**Crystals of three elements: Drude plasma energy and formation energy from calculation**

Each of the 14 crystals of three elements in this table has its Drude plasma energy and formation energy from a PBEsol calculation run in the unnamed code.

| crystal | structure | Drude plasma energy (eV) | formation energy (eV/atom) |
|---|---|---|---|
| AuRhSn2 | P-3m1 | 6.781 | −0.371 |
| CoNiSi4 | P4/mmm | 5.618 | −0.560 |
| AgAu2Sn | P-6m2 | 7.046 | −0.001 |
| AgRh2Ru | P3m1 | 5.834 | 0.209 |
| TaAl2Cu | P4/mmm | 5.048 | −0.256 |
| TaNbAg2 | P4/mmm | 7.003 | 0.280 |
| VMoC2 | R3m | 4.636 | 0.289 |
| ScTiN2 | P4/mmm | 6.015 | −1.976 |
| LaRuSi3 | I4mm | 4.212 | −0.773 |
| BaAlGe | I4_1md | 3.143 | −0.445 |
| TiSiN | I4_1md | 3.660 | −0.648 |
| BaMgSi3 | I-4m2 | 4.424 | −0.227 |
| NaAlSi | P4/nmm | 1.981 | −0.094 |
| CdNi3C | Pm-3m | 3.444 | −0.039 |

At the top stands AgAu2Sn, whose Drude plasma energy of 7.046 eV is the highest in the table. At the other end lies NaAlSi, at 1.981 eV. Set against each other, the Drude plasma energies and formation energies of these crystals scatter without a clear pattern.